Calculated elastic constant C12, density and elastic constant C44 of crystals that contain tin

For 17 crystals that contain tin, the elastic constant C12, density and elastic constant C44 below were calculated with MACE-MPA-0 using MACE 0.3.16.

```
crystal                C12 (GPa)  density (g/cm³)  C44 (GPa)
Ba2SrSn3O9 (P-3m1)            79            6.632       84.1
Si9Sn (R3m)                   51            2.825       33.7
SnSb2O6 (P-31m)              102            5.689       24.9
MnRu2Sn (Heusler)            156           10.222      113.3
Pd6SiGeSn (P-6)              116            9.964       58.2
Y4Hf3SnO14 (R-3m)            114            7.053      103.0
In3Pd8Sn (P-6m2)             136           10.519       13.2
SnCO4 (P4/nbm)               112            5.802       85.4
Sr3Nb2SnO9 (P4/mmm)           69            5.727       57.8
Ba2Sn3PbO9 (P4/mmm)           82            7.529       79.3
Zr3Sn3N8 (R3)                 80            5.512       23.1
Au2PdSn (F-43m)              110           13.868       27.2
Co4Ag5Sn3 (P3m1)              93            9.516       14.8
InNi6Sn (P-6m2)              121            9.377       58.6
TbSnAs (P-6m2)               127            7.887       16.6
ScAuSn (half-Heusler)         63            8.593       38.9
SnSiO4 (P-3m1)                63            2.620        3.6
```

Where the elastic constant C12 is higher, the density is mostly higher as well. SnSb2O6 is an exception: its elastic constant C12 is higher than that of ScAuSn (102 GPa against 63 GPa), yet its density is lower (5.689 g/cm³ against 8.593 g/cm³). Likewise, the elastic constant C12 of TbSnAs is higher than that of Au2PdSn (127 GPa against 110 GPa), while its density is lower (7.887 g/cm³ against 13.868 g/cm³). Of these crystals, MnRu2Sn has the highest elastic constant C12, at 156 GPa, and Si9Sn the lowest elastic constant C12, at 51 GPa. Calculations of this kind do not show whether all of these crystals can be made. Some exist only on paper.